### Calculated shear modulus and bulk modulus of crystals of three elements

For 10 crystals of three elements I computed shear modulus and bulk modulus at the SevenNet-l3i5 level in SevenNet. The table gives the values.

| crystal | shear modulus (GPa) | bulk modulus (GPa) |
|---|---|---|
| InAgS2 (R-3m) | 12 | 50.5 |
| MgZn7Se8 (Pm) | 19 | 54.5 |
| LaGaO3 (C2/m) | 43 | 114.1 |
| AlIn3O6 (Cm) | 29 | 120.3 |
| Ti3WO8 (C222) | 34 | 160.8 |
| Co3Ni5Si8 (Pm) | 45 | 173.2 |
| CoRuSi2 (P2_1) | 69 | 192.9 |
| Ti3TaO8 (Immm) | 94 | 211.2 |
| Au2PdPt12 (C2/m) | 52 | 228.1 |
| TiIrO4 (Cmmm) | 77 | 232.9 |

I find the highest bulk modulus for TiIrO4 (232.9 GPa) and the lowest for InAgS2 (50.5 GPa). As a rule, the shear modulus is higher where the bulk modulus is higher, though not in every case. An exception is AlIn3O6: its bulk modulus (120.3 GPa) is higher than that of LaGaO3 (114.1 GPa), yet its shear modulus (29 GPa) is lower than that of LaGaO3 (43 GPa). Averaged over the 3 crystals that contain titanium, the bulk modulus is 201.6 GPa, against 133.4 GPa for the remaining ones.